Maximum atomic spin moment and maximum gap near the Fermi level of point defects in crystals that contain oxygen

vdW-DF-C09 calculations in SIESTA give the maximum atomic spin moment and maximum gap near the Fermi level of the 15 point defects in crystals that contain oxygen listed here. These calculations use structures previously relaxed with PBE.

| crystal | crystal structure | defect | max. spin moment of an atom (μB) | max. gap near the Fermi level (eV) |
|---|---|---|---|---|
| Cs3As5O9 | P31m | As vacancy (site 2 of 2), cell of 33 atoms | 0.56 | 2.483 |
| SiGeN2O | Cm | B-doped, cell of 30 atoms | 0.26 | 3.148 |
| Li2TaNbO6 | R3 | Ta vacancy, cell of 39 atoms | 1.00 | 2.112 |
| Ni2SiO4 | spinel | Bi-doped, cell of 28 atoms | 1.56 | 0.564 |
| TiTa2NiO8 | Imm2 | Hf-doped, cell of 36 atoms | 1.53 | 0.203 |
| SiGeO4 | C222_1 | F interstitial, cell of 25 atoms | 0.24 | 3.841 |
| La2AlGaO6 | R-3 | Hg-doped, cell of 40 atoms | 0.16 | 3.490 |
| KLaTi2O6 | Amm2 | Ti vacancy (site 1 of 2), cell of 29 atoms | 0.69 | 1.837 |
| YTaO4 | P2/c | Y vacancy, cell of 23 atoms | 0.49 | 3.208 |
| Ge2N2O | Cmc2_1 | Ge vacancy, cell of 29 atoms | 0.90 | 1.539 |
| GeSn3O8 | Cmmm | Sn vacancy (site 1 of 2), cell of 23 atoms | 0.71 | 0.536 |
| GaInO3 | R-3 | Zn-doped, cell of 40 atoms | 0.11 | 1.158 |
| LiVNiO4 | Cmcm | Pb-doped, cell of 28 atoms | 1.43 | 0.713 |
| MgZnGa4O8 | F-43m | Ga vacancy, cell of 27 atoms | 0.47 | 2.039 |
| ScBO3 | R-3c | Zn-doped, cell of 40 atoms | 0.17 | 4.013 |

As a rule, where the maximum gap near the Fermi level is larger, the maximum atomic spin moment is smaller. One exception is the Y vacancy in YTaO4. Its maximum gap near the Fermi level is larger than that of Zn-doped GaInO3, 3.208 eV against 1.158 eV, but its maximum atomic spin moment is larger, 0.49 μB against 0.11 μB.

The largest maximum gap near the Fermi level in the table belongs to Zn-doped ScBO3, 4.013 eV, the smallest to Hf-doped TiTa2NiO8, 0.203 eV. The 3 crystals that contain nickel have a mean maximum gap near the Fermi level of 0.493 eV, the others one of 2.450 eV.